## Crystals of two elements: density of states near the Fermi level and net spin moment per atom

This table collects 11 crystals of two elements together with their density of states near the Fermi level and net spin moment per atom. The values come from calculations with SCAN, run in VASP. A different method, PBEsol, was used earlier to relax the crystal structures.

```
crystal    structure  DOS within 0.2 eV of the Fermi level (states/eV per atom)  net moment per atom (μB)
GdZn2    cubic Laves                                                      0.490                      0.00
TiPt2           Cmmm                                                      0.582                      0.19
CoRu3           Imm2                                                      0.894                      0.30
CoRu3          P-6m2                                                      0.790                      0.38
V3Al           Pm-3n                                                      1.073                      0.48
FePd3           Pmmm                                                      0.593                      1.04
Fe2N           P-31m                                                      0.771                      1.33
CoRh         WC type                                                      0.771                      1.34
VSe         wurtzite                                                      0.478                      1.50
Co5Pd            R32                                                      0.708                      1.57
FePd       CsCl type                                                      1.004                      1.75
```

Of all the crystals in the table, FePd has the largest net spin moment per atom, 1.75 μB, and GdZn2 has the smallest, 0.00 μB. For this set of crystals, there is no clear link between the net spin moment per atom and the density of states near the Fermi level. The 3 crystals that contain palladium have a mean net spin moment per atom of 1.45 μB. For the others, the mean is 0.69 μB.